I used VASP with PBEsol to calculate the density of states near the Fermi level and change in volume per atom of 13 point defects in crystals that contain ruthenium, and the table lists the results.

```
crystal,crystal structure,defect,DOS within 0.4 eV of the Fermi level (states/eV per atom),change in volume (%)
Ru2SiGe,P4/mmm,"Cu-doped, cell of 32 atoms",0.3,-0.62
Ti2Al3Ru,I-4m2,16.7% Ge,0.6,-0.39
Al2RhRu,P4/mmm,25% Mn,0.4,-0.05
PtRu,P4/mmm,"Ir-doped, −1.6% biaxial strain in the (001) plane, cell of 32 atoms",1.3,0.08
Pt3Ru5,C2,8.33% Au,1.1,0.40
TiAlNiRu,P4mm,12.5% Sc,0.4,0.85
Al10Cu4Ru,R-3m,3.33% Cd,0.3,0.91
RuWN,P4/nmm,25% C,0.6,1.06
Ir3RuO8,Cmmm,6.25% F,0.5,1.07
NiRu2,P-3m1,11.1% Ag,1.3,1.59
IrRuO4,P-42_1m,"Sb-doped, cell of 24 atoms",0.5,1.75
YRu3B2,P6/mmm,16.7% P,0.6,3.22
Nb3RuN4,P3m1,"8.33% Sn, −0.75% biaxial strain in the (0001) plane",0.4,4.45
```

I find no clear connection between the change in volume per atom and the density of states near the Fermi level of these crystals.